The following table holds calculated band gaps for 6 crystals of space group Pmm2. The calculations used revTPSS and were run in VASP. The structures entering these calculations are those obtained earlier by relaxation with r2SCAN. Mean atomic masses are given by the formula of each crystal and are not calculated results.

| crystal | mean atomic mass (u) | band gap (eV) |
|---|---|---|
| LiTi2AlO6 | 22.57 | 3.103 |
| LiHf2AlO6 | 48.69 | 2.284 |
| LiZr2AlO6 | 31.24 | 2.274 |
| TaNbAsP | 94.94 | 0.000 |
| CoRu3 | 90.54 | 0.000 |
| ZrTiTa2Si4 | 76.67 | 0.000 |

The mean atomic mass and the band gap mostly move in opposite directions: crystals with a higher mean atomic mass usually show a smaller band gap. Compare LiHf2AlO6 and LiZr2AlO6: the first has the higher mean atomic mass, 48.69 u against 31.24 u, but its band gap is larger, 2.284 eV against 2.274 eV. The series LiTi2AlO6 3.103 eV, LiZr2AlO6 2.274 eV, LiHf2AlO6 2.284 eV replaces one element by the next one down its group, yet the band gap rises at some steps and falls at others. These calculations leave open whether all the crystals can be made, and a number of them exist only on paper.